## Calculated values: minimum direct gaps of crystals that contain oxygen

Calculation setup: PBE, code Quantum ESPRESSO 7.5. The table gives minimum direct gaps for 7 crystals that contain oxygen. Unlike the other columns, mean atomic mass follows from the formula and was not calculated.

```
crystal               mean atomic mass (u)  minimum direct gap (eV)
Sr2ZrTiO6 (Fm-3m)                     41.0                      2.4
KAs2HO6 (P2_1/c)                      28.6                      2.8
KNaNb2O6 (R3m)                        34.4                      2.4
TiGa2O5 (C2/c)                        33.4                      2.5
K2La2Ti3O10 (I4/mmm)                  38.8                      2.3
MgTa2O6 (P4_2/mnm)                    53.6                      3.0
Ca4ZnO5 (I4/mmm)                      30.6                      2.7
```

Sorted by minimum direct gap, the mean atomic mass values are scattered without a clear pattern. Splitting the table, the 3 crystals that contain titanium average 2.4 eV in minimum direct gap, against 2.7 eV for all others.